We now look at 10 point defects in crystals that contain tin. Their distance to the site's neighbours and substitution energy, as given below, come from PBEsol calculations carried out in VASP.

```
crystal,crystal structure,defect,mean distance to neighbours (Å),substitution energy (eV)
Cd2SnO4,Pbam,"Bi-doped, cell of 28 atoms",2.21,2.41
Si4Sn,R3m,"Al-doped, cell of 30 atoms",2.42,0.03
CdSnS3,R32,"Hf-doped, cell of 30 atoms",2.54,-3.29
Hf2Sn2TeS7,Cm,"Zr-doped, cell of 24 atoms",2.55,0.05
Si7Sn,Amm2,"Bi-doped, cell of 32 atoms",2.63,0.91
Si5Sn,P3m1,"Bi-doped, cell of 24 atoms",2.64,0.95
Ni3Sn,P6_3/mmc,"Pb-doped, cell of 24 atoms",2.66,1.34
CdSnSb2,I-42d,"Au-doped, +0.75% biaxial strain in the (001) plane, cell of 32 atoms",2.67,0.26
CdCu2SnTe4,I-42m,"Ag-doped, cell of 32 atoms",2.72,0.08
Nb6SnPb,Pm-3,"In-doped, cell of 32 atoms",2.95,0.92
```

The distance to the site's neighbours does not follow the substitution energy in any clear way across this table. Among these crystals, In-doped Nb6SnPb has the largest distance to the site's neighbours, at 2.95 Å, and Bi-doped Cd2SnO4 the smallest distance to the site's neighbours, at 2.21 Å. We treat the defects as neutral, and we take the pure elements as the reservoir for atoms that are added or removed.